Densities of states near the Fermi level of crystals of two elements, calculated values

I computed the densities of states near the Fermi level for 10 crystals of two elements with r2SCAN+rVV10, using VASP, and collect the results in the following table. I took the crystal structures from earlier relaxations with PBE+D3(BJ). Unlike the other columns, the mean atomic mass comes from the formula and not from any calculation.

| crystal | DOS within 0.2 eV of the Fermi level (states/eV per atom) | mean atomic mass (u) |
|---|---|---|
| SnO (P4/nmm) | 0.028 | 67.4 |
| In2Te3 (R-3m) | 0.224 | 122.5 |
| IrP4 (Immm) | 0.252 | 63.2 |
| Ga2Te3 (R-3m) | 0.270 | 104.4 |
| RhP4 (Immm) | 0.286 | 45.4 |
| PtTe2 (CdI2 type) | 0.388 | 150.1 |
| CoP4 (Immm) | 0.466 | 36.6 |
| CoS (P4/nmm) | 0.620 | 45.5 |
| TaS2 (P6_3/mmc) | 0.710 | 81.7 |
| TiBr3 (R-3) | 0.713 | 71.9 |

Knowing the mean atomic mass of a crystal in this table tells me little about its density of states near the Fermi level. Nearly the same mean atomic mass does not mean the same density of states near the Fermi level here: RhP4 has 45.4 u and 0.286 states/eV per atom, CoS has 45.5 u and 0.620 states/eV per atom.